This table gives the density and volume per atom of 10 crystals that contain gold. The values come from PBEsol calculations run in VASP 6.6.1. The mean atomic mass was taken from the formula, not from the calculations.

| crystal | structure | mean atomic mass (u) | density (g/cm³) | volume per atom (Å³) |
|---|---|---|---|---|
| Al2Au | antifluorite | 83.6 | 7.72 | 18.0 |
| Cu5Au | P-62m | 85.8 | 11.48 | 12.4 |
| Au2SnO3 | P-3m1 | 93.4 | 10.32 | 15.0 |
| CsAuBr3 | I4/mmm | 113.9 | 5.73 | 33.0 |
| LuAu2Si2 | I4/mmm | 125.0 | 11.64 | 17.8 |
| FeAu | R-3m | 126.4 | 14.44 | 14.5 |
| CuAu | P4/mmm | 130.3 | 15.25 | 14.2 |
| ZrAu | P4/mmm | 144.1 | 12.64 | 18.9 |
| CuAu3 | ReO3 type | 163.6 | 10.29 | 26.4 |
| CsAu | CsCl type | 164.9 | 7.54 | 36.4 |

The volume per atom and the density tend to move in opposite directions. Where the volume per atom is larger, the density is mostly lower. ZrAu and Au2SnO3 form an exception. The volume per atom of ZrAu is 18.9 Å³, against 15.0 Å³ for Au2SnO3. The density of ZrAu is 12.64 g/cm³, which is higher than the 10.32 g/cm³ of Au2SnO3. Why is ZrAu denser than Au2SnO3? Its atoms are heavier on average, 144.1 u against 93.4 u. The larger volume per atom of ZrAu does not offset this. Density is mass over volume, so this is the entire reason. FeAu and Cu5Au form one more exception. With 14.5 Å³, FeAu has a larger volume per atom than Cu5Au with 12.4 Å³. Even so, FeAu has a higher density, at 14.44 g/cm³ against 11.48 g/cm³. A larger volume per atom would lower the density of FeAu. Heavier atoms raise it again. The mean atomic mass is 126.4 u for FeAu and 85.8 u for Cu5Au. The mass wins, and FeAu is the denser of the two. The volume per atom is almost equal for Al2Au (18.0 Å³) and LuAu2Si2 (17.8 Å³). The density is 7.72 g/cm³ for Al2Au and 11.64 g/cm³ for LuAu2Si2.